Calculated values of band gaps for 8 crystals that contain germanium follow. Method: TPSS. Program: VASP. The crystal structures were relaxed beforehand with PBE. Mean atomic mass is derived from composition and is not a calculated result.

```
crystal     structure  band gap (eV)  mean atomic mass (u)
Si10GeSnC8         P1          0.000                    28
ZrFe6Ge6       P6/mmm          0.000                    66
Si5Ge2SnC4       P3m1          0.000                    38
Ni2Ru2SiGe      P-6m2          0.000                    70
GeSn2N4            Pm          0.380                    52
Ge2SnTe3           Cm          0.533                   108
Hf2GeN4            Pm          1.372                    69
GeO2           P6_322          3.388                    35
```

The band gap averages 0.000 eV among the 3 crystals that contain silicon and 1.135 eV among the others. In this table, the mean atomic mass does not follow the band gap in any clear way.